Here are 12 crystals of two elements, each with its shear modulus, static permittivity and transverse speed of sound as calculated by PBEsol. The calculations were run in Quantum ESPRESSO 7.5.

| crystal | shear modulus (GPa) | static relative permittivity | transverse speed of sound (km/s) |
|---|---|---|---|
| BAs (zinc blende) | 128.1 | 9.97 | 5.0 |
| LiO (P6_3/mmc) | 53.1 | 9.32 | 4.7 |
| ZrO2 (P2_1/c) | 91.1 | 20.54 | 3.9 |
| SiGe (zinc blende) | 57.3 | 15.07 | 3.8 |
| GaP (zinc blende) | 53.1 | 12.66 | 3.6 |
| BeSe (wurtzite) | 53.0 | 7.69 | 3.5 |
| LiCl (rock salt) | 23.7 | 11.53 | 3.3 |
| LiF (wurtzite) | 20.2 | 4.44 | 3.1 |
| CaSe (rock salt) | 35.1 | 11.99 | 3.0 |
| SnO2 (I4_1/amd) | 50.3 | 9.60 | 2.9 |
| ZnS (P6_3mc) | 34.3 | 8.88 | 2.9 |
| CaCl2 (Pnnm) | 12.4 | 7.08 | 2.4 |

The highest shear modulus belongs to BAs (128.1 GPa), while CaCl2 has the lowest (12.4 GPa). As a rule of thumb, the transverse speed of sound follows the shear modulus here. A crystal whose shear modulus is higher mostly has a transverse speed of sound that is higher. The tendency does not hold everywhere. Compared with LiCl, SnO2 has a higher shear modulus (50.3 GPa against 23.7 GPa) but a lower transverse speed of sound (2.9 km/s against 3.3 km/s). A further exception appears with ZnS and LiF. The shear modulus of ZnS is higher, at 34.3 GPa compared with 20.2 GPa for LiF, but its transverse speed of sound, 2.9 km/s, is lower than that of LiF, which is 3.1 km/s. Compare LiO and BeSe. Their shear modulus hardly differs, at 53.1 GPa and 53.0 GPa, while their transverse speed of sound is clearly apart, at 4.7 km/s and 3.5 km/s.